## Computed maximum atomic spin moment and maximum gap near the Fermi level for point defects in crystals that contain cadmium

The values in this table come from PBE calculations in VASP and cover the maximum atomic spin moment and maximum gap near the Fermi level of 11 point defects in crystals that contain cadmium.

```
crystal     crystal structure                                                               defect  max. spin moment of an atom (μB)  max. gap near the Fermi level (eV)
ZnCdO2                   Pmm2  Cd vacancy, +1% biaxial strain in the (100) plane, cell of 31 atoms                             0.246                                0.20
CsCdF3                   R-3m                      14.3% Au, +3% biaxial strain in the (111) plane                             0.593                                1.09
CdSnO3                   C2/m                                         Sn vacancy, cell of 29 atoms                             0.706                                0.50
Zn2In2CdO6                R3m                    Zn-on-In antisite (5-fold site), cell of 44 atoms                             0.386                                0.37
MgCdO2                   P3m1                                         Cd vacancy, cell of 35 atoms                             0.298                                0.98
CaCdF4                   Pmmn                                           Ag-doped, cell of 24 atoms                             0.558                                2.49
ZnCdSn2O6                  R3                           Sn vacancy (site 2 of 2), cell of 39 atoms                             0.466                                0.75
ZnCdTe2                  P3m1                     11.1% Mn, +2% biaxial strain in the (0001) plane                             4.241                                0.63
MgZn2CdO4                 R3m                   6.25% N, +0.75% biaxial strain in the (0001) plane                             0.331                                0.30
CdS                     I-4m2                      6.25% Mn, +2% biaxial strain in the (001) plane                             4.252                                0.63
CdAl2O4                spinel                                         Al vacancy, cell of 27 atoms                             0.362                                2.22
```

The Cd vacancy in ZnCdO2 marks the lower end of the maximum atomic spin moment values with 0.246 μB, and CdS with 6.25% Mn the upper end with 4.252 μB. The maximum atomic spin moment does not follow the maximum gap near the Fermi level in any clear way here. Among the 7 crystals that contain oxygen, the mean maximum atomic spin moment is 0.399 μB, against 2.411 μB for all other entries.